### Crystals of space group I4/mcm: density of states near the Fermi level, lattice parameter c, density and mean nearest-neighbour distance

The values in this table are density of states near the Fermi level, lattice parameter c, density and mean nearest-neighbour distance for 6 crystals of space group I4/mcm, calculated in VASP 6.6.1 at the revTPSS level.

| crystal | DOS within 0.2 eV of the Fermi level (states/eV per atom) | c (Å) | density (g/cm³) | mean nearest-neighbour distance (Å) |
|---|---|---|---|---|
| RhPb2 | 0.5 | 5.7770 | 13.375 | 2.88 |
| Zr2Rh | 1.4 | 5.5446 | 8.139 | 2.79 |
| Hf2Rh | 1.4 | 5.5530 | 13.483 | 2.75 |
| MnGe2 | 0.5 | 4.9341 | 7.799 | 2.51 |
| MnSi2 | 0.6 | 4.5946 | 5.059 | 2.38 |
| Ti2Rh | 1.7 | 5.3353 | 6.851 | 2.62 |

I could not see any consistent connection between the densities and the densities of states near the Fermi level in this set.